Overview of band gap, formation energy and effective hole mass for crystals that contain sodium

For 12 crystals that contain sodium we calculated the band gap, formation energy and effective hole mass with PBEsol in VASP, and the results are in the table below. These results don't settle whether each crystal can be made. Some of them have only ever existed on paper.

\begin{tabular}{lrrr}
\hline
crystal & band gap (eV) & formation energy (eV/atom) & hole mass (mₑ) \\
\hline
NaAg7O4 (R-3m) & 0.69 & -0.234 & 0.54 \\
NaLiH2 (P4/mmm) & 3.50 & -0.266 & 0.65 \\
NaBiTe2 (R3m) & 0.86 & -0.305 & 0.29 \\
KNa3In4Te8 (P422) & 0.60 & -0.583 & 0.48 \\
NaHfCuN2 (P-4m2) & 0.37 & -0.686 & 1.40 \\
Na6AsPS8 (P-4) & 1.61 & -0.839 & 0.97 \\
NaScTe2 (I4/mcm) & 0.66 & -0.959 & 0.53 \\
NaMgHCl2 (P2/m) & 4.03 & -1.297 & 1.75 \\
BaNa2S2 (P-3m1) & 2.95 & -1.497 & 0.96 \\
Na3ZnCl5 (I4/mcm) & 3.58 & -1.540 & 2.25 \\
NaSbO2 (C2/c) & 1.23 & -1.569 & 0.85 \\
NaTi2BiO6 (R3) & 2.66 & -2.531 & 2.14 \\
\hline
\end{tabular}

Of all crystals in the table, Na3ZnCl5 has the largest effective hole mass (2.25 mₑ) and NaBiTe2 the smallest effective hole mass (0.29 mₑ). There is a rough trend that the effective hole mass is smaller where the formation energy is higher. NaHfCuN2 and NaSbO2 do not follow this. The formation energy of NaHfCuN2 is higher (−0.686 eV/atom versus −1.569 eV/atom), but its effective hole mass of 1.40 mₑ is larger than the 0.85 mₑ of NaSbO2. Crystals that contain tellurium (3 of them) have a mean effective hole mass of 0.43 mₑ, compared with 1.28 mₑ for the others.